VASP was used with MN15-L to calculate the band gaps of 10 crystals that contain zinc. The table gives the results. Before these calculations, the structures had been relaxed with r2SCAN. The mean atomic mass comes from the formula alone. No calculation is needed for it.

```
crystal  structure  mean atomic mass (u)  band gap (eV)
HgZnTe2       P3m1                 130.3            0.4
ZnPb3S4      Pm-3m                 101.9            0.0
ZnHgSeS        R3m                  94.3            0.9
ZnPbS2      P4/mmm                  84.2            0.0
ZnCdSeS        R3m                  72.2            1.8
Zn3PbS4      Pm-3m                  66.4            0.0
MgZnSeS        R3m                  50.2            2.8
ZnS      rock salt                  48.7            0.8
ZnSnO3         R3c                  46.4            2.2
ZnGeO3         R-3                  37.2            3.4
```

Crystals with a higher mean atomic mass mostly have a smaller band gap. ZnHgSeS is an exception. Its mean atomic mass is higher than that of Zn3PbS4, 94.3 u against 66.4 u. Yet its band gap is larger, 0.9 eV against 0.0 eV. Another counterexample is HgZnTe2 compared with ZnPbS2. HgZnTe2 has the higher mean atomic mass (130.3 u vs. 84.2 u). Its band gap is larger (0.4 eV vs. 0.0 eV). 3 crystals in the table contain lead. Their mean band gap is 0.0 eV. The others average 1.8 eV.